**Results for crystals of space group I4/mcm: Poisson's ratio, elastic constant C11, minimum optical phonon frequency and maximum zone-centre phonon frequency without LO shift**

The following values of Poisson's ratio, elastic constant C11, minimum optical phonon frequency and maximum zone-centre phonon frequency without LO shift were obtained from PET-OMAD-S calculations in UPET for 11 crystals of space group I4/mcm.

\begin{tabular}{lrrrr}
\hline
crystal & Poisson's ratio & C11 (GPa) & min. optical phonon at Γ (cm⁻¹) & max. phonon at Γ, no LO shift (cm⁻¹) \\
\hline
Mn2B & 0.268 & 515.31 & 243 & 620.18 \\
Sr5Ge3H & 0.237 & 61.13 & 29 & 792.55 \\
Cr2B & 0.236 & 477.23 & -141 & 628.45 \\
Ti2Ir & 0.445 & 165.77 & 77 & 254.43 \\
KBrF4 & 0.293 & 28.51 & 65 & 507.97 \\
Mg5Ge3H & 0.283 & 100.29 & 62 & 854.64 \\
TaV4Si3 & 0.265 & 394.16 & 102 & 488.60 \\
SrB2C2 & 0.215 & 384.87 & 146 & 1271.80 \\
Ti2Fe & 0.414 & 178.41 & 131 & 289.76 \\
Hf2Si & 0.244 & 218.41 & 98 & 329.91 \\
KAuF4 & 0.310 & 29.53 & 51 & 577.07 \\
\hline
\end{tabular}

Of all crystals listed, Ti2Ir has the highest Poisson's ratio (0.445), while SrB2C2 has the lowest (0.215). On the whole, a higher maximum zone-centre phonon frequency without LO shift goes together with a lower Poisson's ratio in this table. One exception concerns Mg5Ge3H and Hf2Si. The maximum zone-centre phonon frequency without LO shift is higher for Mg5Ge3H (854.64 cm⁻¹) than for Hf2Si (329.91 cm⁻¹), while the Poisson's ratio of Mg5Ge3H, at 0.283, is higher than that of Hf2Si, at 0.244. In the table of phonon frequencies, a negative entry denotes an imaginary frequency. Such a frequency indicates that the structure is not stable in the form considered.